Listed here are 8 crystals of two elements with their density and mean nearest-neighbour distance. The values were calculated with PET-MAD-S 1.6, using UPET. The mean atomic mass requires no calculation beyond the formula itself.

| crystal | structure | density (g/cm³) | mean atomic mass (u) | mean nearest-neighbour distance (Å) |
|---|---|---|---|---|
| BaB6 | Pm-3m | 4.313 | 28.9 | 1.9538 |
| MgNb3 | Pm-3n | 6.777 | 75.8 | 2.7260 |
| Pd2Pb3 | P-3m1 | 11.539 | 166.9 | 2.9295 |
| CsAu2 | P6/mmm | 8.756 | 175.6 | 3.0562 |
| Ga2Te3 | Cc | 5.443 | 104.4 | 2.6068 |
| SiGe | P6_3mc | 3.906 | 50.4 | 2.3952 |
| PtGe2 | Pnnm | 10.576 | 113.4 | 2.5086 |
| InNi2 | P6_3/mmc | 9.454 | 77.4 | 2.5045 |

The density is highest for Pd2Pb3 and lowest for SiGe, the two values being 11.539 g/cm³ and 3.906 g/cm³. Crystals with a higher mean atomic mass tend to have a higher density as well, although the relation is not strict. One exception is CsAu2: its mean atomic mass of 175.6 u is higher than the 113.4 u of PtGe2, but its density, 8.756 g/cm³, is lower than that of PtGe2, 10.576 g/cm³. Its atoms taking up more room (33.31 Å³ per atom against 17.81 Å³), CsAu2 is less dense than PtGe2 in spite of being made of heavier atoms. Because density is mean atomic mass divided by volume per atom, the difference in volume decides the matter.